**Minimum direct gap and electron affinity calculated for films that contain sodium**

The table below gives the minimum direct gap and electron affinity for 8 films that contain sodium. All values were obtained from PBE calculations carried out in VASP.

```
crystal,crystal structure,film,minimum direct gap (eV),electron affinity (eV)
Na4VSbAs4(010),I222,7.0 Å,0.4,3.461
NaBiSeS(11-20),R3m,6.2 Å,0.8,3.933
NaSbSeS(11-20),R3m,10.2 Å,1.1,3.635
NaBiTeSe(11-20),R3m,4.4 Å,1.9,3.120
NaAgCl2(110),–,"8 Å, Ag at the surface",2.5,4.364
Na3ICl2(11-20),P-3m1,8.5 Å,3.4,2.289
KNa2Cl3(110),–,"8 Å, Na at the surface",3.4,2.636
NaBr(001),rock salt,6.0 Å,4.3,2.239
```

The minimum direct gap and the electron affinity are inversely correlated: where the minimum direct gap is larger, the electron affinity is usually smaller. This trend is not without exceptions. NaAgCl2(110) has a larger minimum direct gap than Na4VSbAs4(010) (2.5 eV against 0.4 eV), yet its electron affinity is larger (4.364 eV against 3.461 eV). Of all entries, the electron affinity is largest for NaAgCl2(110), at 4.364 eV, and smallest for NaBr(001), at 2.239 eV.